## Outward shift of the neighbours, maximum shift of a host atom and defect formation energy of point defects in crystals that contain indium from calculation

The following table gives outward shift of the neighbours, maximum shift of a host atom and defect formation energy for 11 point defects in crystals that contain indium. The values were obtained with MACE-MPA-0+D3(BJ), as implemented in MACE.

```
crystal     crystal structure                                             defect  mean outward shift of neighbours (Å)  max. shift of a host atom (Å)  defect formation energy (eV)
Al2GaInO6                  R3         Al vacancy (site 1 of 2), cell of 39 atoms                                 0.193                            0.3                         11.54
GaInSeS                 P-6m2                       Ga vacancy, cell of 31 atoms                                 0.178                            1.0                          2.62
AlGaIn2P4                 I-4                In-on-Al antisite, cell of 32 atoms                                 0.140                            0.1                          0.97
YScAlInN4                P2/m                Sc-on-Al antisite, cell of 32 atoms                                 0.079                            0.1                         −1.79
MgIn2S4                spinel                        S vacancy, cell of 27 atoms                                −0.067                            1.3                          3.12
Ga2In2Te5S                 Cm         Ga vacancy (site 2 of 2), cell of 29 atoms                                −0.104                            1.0                          1.62
Zn2In2S5                    –  Zn vacancy (site 2 of 2), sheet, cell of 35 atoms                                −0.132                            0.2                          0.96
Al2InP3                  Imm2                       Al vacancy, cell of 29 atoms                                −0.153                            0.2                          3.83
InCu7O4                  C2/m          O vacancy (3-fold site), cell of 23 atoms                                −0.226                            0.5                          2.11
InSe                 P6_3/mmc                       Se vacancy, cell of 31 atoms                                −0.324                            0.3                          1.45
AlIn6P7                 I-4m2         In vacancy (site 2 of 3), cell of 27 atoms                                −0.416                            0.4                          3.58
```

The outward shift of the neighbours ranges from −0.416 Å for the In vacancy in AlIn6P7 to 0.193 Å for the Al vacancy in Al2GaInO6. Within this set, knowing the outward shift of the neighbours of a crystal says little about its maximum shift of a host atom.